## Crystals of space group Pc: calculated band gap, formation energy, mean nearest-neighbour distance and effective electron mass

For this part of the work we calculated the band gap, formation energy, mean nearest-neighbour distance and effective electron mass of 10 crystals of space group Pc, using PBEsol as implemented in VASP, and the results are collected in the table below.

```
crystal      band gap (eV)  formation energy (eV/atom)  mean nearest-neighbour distance (Å)  electron mass (mₑ)
ZrWN2O2              0.841                     -1.8330                                1.982               0.734
MgCdSeS              1.615                     -0.9472                                2.494               0.169
ZnAg2SiSO3           0.722                     -1.2197                                1.937               0.234
ScGaInN3             1.258                     -0.7318                                2.014               0.214
ZrGeO4               3.547                     -2.6397                                1.869               0.943
Al3InO6              3.476                     -2.6793                                1.903               0.340
Li2GeSnN2O2          2.231                     -1.1401                                1.866               0.337
AlGaAg2Te4           0.554                     -0.2596                                2.660               0.068
AlGaCu2Te4           0.522                     -0.2644                                2.568               0.071
MgZnCl4              4.592                     -1.4837                                2.278               0.458
```

The effective electron mass ranges from 0.068 mₑ for AlGaAg2Te4 up to 0.943 mₑ for ZrGeO4. As the effective electron mass becomes larger, the formation energy generally becomes lower, though a few crystals may depart from this pattern. This tendency does not hold everywhere. ZrWN2O2 has a larger effective electron mass than Al3InO6 (0.734 mₑ against 0.340 mₑ), yet its formation energy of -1.8330 eV/atom is higher than the -2.6793 eV/atom of Al3InO6.